The table lists the volume per atom and minimum direct gap of 13 crystals that contain oxygen, as calculated with PBE in VASP 6.6.1.

\begin{tabular}{lrrr}
\hline
crystal & structure & volume per atom (Å³) & minimum direct gap (eV) \\
\hline
Zr2SiGeO8 & I-4m2 & 11.7 & 4.71 \\
BaSc2Si2O8 & P-3c1 & 17.1 & 4.61 \\
Li6MgO4 & P6\_3mc & 9.3 & 4.34 \\
ZrHfGe2O8 & P2 & 12.6 & 3.40 \\
KScTi2O6 & Pmm2 & 12.9 & 3.13 \\
NaNb2HO6 & R3 & 12.3 & 2.91 \\
Zr2GeO6 & P-3m1 & 10.6 & 2.25 \\
TiCO4 & I4\_1/amd & 8.6 & 2.17 \\
MgAl2SnO6 & R32 & 9.8 & 1.52 \\
ZrTiGe2O8 & Immm & 10.9 & 1.34 \\
Na2NiO2 & Cmc2\_1 & 12.2 & 1.14 \\
TiTeO4 & Cmmm & 12.5 & 0.95 \\
MgCd5O6 & Cm & 16.2 & 0.17 \\
\hline
\end{tabular}

In this table, minimum direct gap and volume per atom do not appear to be related in any clear way. For BaSc2Si2O8, a volume per atom of 17.1 Å³ is calculated, which is the largest in the table. The smallest volume per atom is that of TiCO4, 8.6 Å³. Calculations of this kind do not show whether all of these crystals can be made. Some of them exist only on paper.